Surface energy, work function, density of states near the Fermi level and mean nearest-neighbour distance for films with (001) faces that contain oxygen

The table below lists the surface energy, work function, density of states near the Fermi level and mean nearest-neighbour distance of 8 films with (001) faces that contain oxygen, calculated with r2SCAN in the unnamed plane-wave code.

| crystal | crystal structure | film | surface energy (J/m²) | work function (eV) | DOS within 0.2 eV of the Fermi level (states/eV per atom) | mean nearest-neighbour distance (Å) |
|---|---|---|---|---|---|---|
| Ba2IrO4(001) | I4/mmm | 6.5 Å | 0.486 | 2.043 | 0.500 | 2.24 |
| Sr2AlO4(001) | I4/mmm | 6.2 Å | 0.669 | 4.188 | 1.079 | 2.10 |
| Sr2CrO4(001) | I4/mmm | 18.8 Å | 0.705 | 2.967 | 0.415 | 2.10 |
| Sr2VO4(001) | I4/mmm | 18.8 Å | 0.728 | 2.005 | 0.313 | 2.11 |
| AuO(001) | C2/c | 7.7 Å | 1.210 | 5.910 | 0.738 | 1.98 |
| HfNbO4(001) | I4_1/a | 10.4 Å | 1.269 | 3.682 | 0.543 | 1.98 |
| RuO2(001) | rutile | 6.2 Å | 1.982 | 4.514 | 0.561 | 1.86 |
| Nb4O5(001) | P4_2/nmc | 7.2 Å | 2.141 | 4.137 | 0.243 | 2.05 |

Among these crystals, the highest density of states near the Fermi level belongs to Sr2AlO4(001), at 1.079 states/eV per atom, and the lowest to Nb4O5(001), at 0.243 states/eV per atom. Where the density of states near the Fermi level is higher, the work function is in most cases larger too. Compared with Nb4O5(001), Ba2IrO4(001) has the higher density of states near the Fermi level (0.500 states/eV per atom against 0.243 states/eV per atom), but its work function, 2.043 eV, is smaller than the 4.137 eV of Nb4O5(001).